The maximum zone-centre phonon frequency without LO shift, density and minimum optical phonon frequency given here for 13 crystals that contain oxygen come from SevenNet-0 calculations in SevenNet.

\begin{tabular}{lrrrr}
\hline
crystal & structure & max. phonon at Γ, no LO shift (cm⁻¹) & density (g/cm³) & min. optical phonon at Γ (cm⁻¹) \\
\hline
Be4Te3O & P-43m & 686.2 & 5.160 & 89.41 \\
LiMn2InO4 & Pmm2 & 483.0 & 5.437 & 73.44 \\
AlGaCu2O4 & Imm2 & 749.6 & 5.533 & 52.30 \\
TaNb3O8 & Pmmm & 608.8 & 6.679 & 51.89 \\
SrCaNbSnO6 & P4mm & 632.6 & 5.184 & -76.21 \\
Rb2Al2SO3 & R-3m & 932.7 & 3.096 & -113.60 \\
Hf3VO8 & P-4m2 & 656.1 & 9.108 & -125.31 \\
ZrTi2Pb3O9 & Cmmm & 784.3 & 7.864 & -196.67 \\
NbAlO4 & P2\_1/c & 758.9 & 5.312 & -199.04 \\
LaLuSc2O6 & I-42m & 747.3 & 6.476 & -222.78 \\
LaMgTiO4 & I4mm & 747.5 & 5.028 & -279.94 \\
BaSrCo2O6 & P4/mmm & 366.6 & 5.996 & -282.90 \\
ZrHfSiO6 & P3m1 & 739.9 & 7.183 & -427.05 \\
\hline
\end{tabular}

Of these crystals, Rb2Al2SO3 has the highest maximum zone-centre phonon frequency without LO shift, at 932.7 cm⁻¹, and BaSrCo2O6 the lowest maximum zone-centre phonon frequency without LO shift, at 366.6 cm⁻¹. The maximum zone-centre phonon frequency without LO shift and the density show no clear relation in this table. Mean maximum zone-centre phonon frequency without LO shift: 813.7 cm⁻¹ for the 3 crystals that contain aluminium, 645.2 cm⁻¹ for the rest.

Where a frequency in the table is negative, the mode is imaginary and the structure as given is not stable.